Crystals of space group P-62m, calculated transverse speed of sound, Young's modulus, elastic constant C44 and volume per atom

For 7 crystals of space group P-62m, we calculated the transverse speed of sound, Young's modulus, elastic constant C44 and volume per atom with PET-OMAD-S, using UPET. The results are collected in the table below.

| crystal | transverse speed of sound (km/s) | Young's modulus (GPa) | C44 (GPa) | volume per atom (Å³) |
|---|---|---|---|---|
| PdMoGe | 2.7 | 203 | 96.9 | 14.84 |
| Pt5Mo | 2.0 | 215 | 59.4 | 14.92 |
| CaAgGe | 2.2 | 72 | 36.7 | 20.69 |
| Mg4PBr5 | 1.8 | 27 | 15.9 | 27.93 |
| YAgSn | 2.3 | 102 | 54.5 | 22.67 |
| TaNb5N6 | 4.2 | 436 | 192.6 | 10.45 |
| Hf3Ga2Cu4 | 2.4 | 165 | 88.9 | 15.32 |

TaNb5N6 has the highest elastic constant C44 in the table, 192.6 GPa, and Mg4PBr5 the lowest, 15.9 GPa. In most cases, the crystal with the larger volume per atom has the lower elastic constant C44. An example that does not fit is YAgSn, whose volume per atom (22.67 Å³) is larger than that of CaAgGe (20.69 Å³), although its elastic constant C44 (54.5 GPa) is higher than that of CaAgGe (36.7 GPa).